Calculated volume per atom and density for elemental crystals

We calculated the volume per atom and density of 20 elemental crystals with PBE, using the unnamed code. The results are collected in the table.

\begin{tabular}{lrrr}
\hline
crystal & structure & volume per atom (Å³) & density (g/cm³) \\
\hline
Pd & P6\_3/mmc & 15.3 & 11.5 \\
Si & P42\_12 & 21.7 & 2.2 \\
Re & diamond & 22.6 & 13.7 \\
Mn & Pm-3m & 12.0 & 7.6 \\
V & Ia-3d & 15.5 & 5.5 \\
Cd & Pmmm & 27.3 & 6.8 \\
B & Pmm2 & 7.9 & 2.3 \\
Zr & Ibam & 23.4 & 6.5 \\
Be & Pm-3n & 8.0 & 1.9 \\
Te & P-6m2 & 32.0 & 6.6 \\
V & P6/mmm & 14.2 & 6.0 \\
Sb & Fmmm & 27.2 & 7.4 \\
Ge & P-4n2 & 20.7 & 5.8 \\
Mo & P6/mmm & 16.8 & 9.5 \\
C & P1 & 5.7 & 3.5 \\
B & P4\_322 & 8.3 & 2.2 \\
Sb & P4\_332 & 33.4 & 6.1 \\
Cs & P1 & 117.2 & 1.9 \\
Te & P2/m & 32.9 & 6.4 \\
P & R32 & 18.2 & 2.8 \\
\hline
\end{tabular}

Across the table, the density gave no clear indication of the volume per atom. Density is the mean atomic mass divided by the volume per atom. With mass in u and volume in Å³, the quotient times 1.6605 gives g/cm³.